Computed band gaps of selected crystals of space group P-3m1

This table holds calculated band gaps for 11 crystals of space group P-3m1. The calculations were done in VASP at the r2SCAN+rVV10 level. Structural relaxation was done beforehand, with rev-vdW-DF2. One column, the mean atomic mass, comes from the formula rather than from the calculations.

```
crystal,mean atomic mass (u),band gap (eV)
MoTeSe,101,0.54
Ga2Ge2Se5,76,0.00
Sc2Ge2O5,35,1.13
TaMoTe4,131,0.00
CdPbTe2,144,0.38
HfSnS4,71,1.27
Sc2Ge2S5,44,1.08
Sc2Ge2Se5,70,0.96
Sc2Ge2Te5,97,0.71
TiPtTe2Se2,109,0.00
TiPtSe4,93,0.00
```

On the whole, a higher mean atomic mass goes together with a smaller band gap in this table. The tendency does not hold for MoTeSe and Ga2Ge2Se5. With 101 u against 76 u, MoTeSe has the higher mean atomic mass, but with 0.54 eV against 0.00 eV, its band gap is larger. The 4 crystals that contain scandium have a mean band gap of 0.97 eV. For the others, the mean is 0.31 eV.